## Calculated maximum shift of a host atom and outward shift of the neighbours of nickel vacancies

Calculated values (SevenNet-0, SevenNet) of the maximum shift of a host atom and outward shift of the neighbours are tabulated for 6 nickel vacancies.

| crystal | crystal structure | defect | max. shift of a host atom (Å) | mean outward shift of neighbours (Å) |
|---|---|---|---|---|
| CoNi3Si8 | Cmmm | Ni vacancy (site 1 of 2), cell of 23 atoms | 0.14 | -0.08 |
| Ni3Si | Cu3Au type | Ni vacancy, cell of 31 atoms | 0.09 | -0.05 |
| FeNi4 | I4/m | Ni vacancy, cell of 29 atoms | 0.04 | -0.02 |
| FeNi6Pt | P4/mmm | Ni vacancy (next to 8 Ni and 4 Pt), cell of 31 atoms | 0.06 | -0.01 |
| Al2NiO4 | spinel | Ni vacancy, cell of 27 atoms | 0.06 | 0.06 |
| Ni3TeO6 | R3 | Ni vacancy (site 2 of 3), cell of 39 atoms | 0.23 | 0.10 |

The largest maximum shift of a host atom in the table is found for the Ni vacancy in Ni3TeO6 (0.23 Å), the smallest for the Ni vacancy in FeNi4 (0.04 Å). The maximum shift of a host atom is of no clear help in judging the outward shift of the neighbours for these crystals.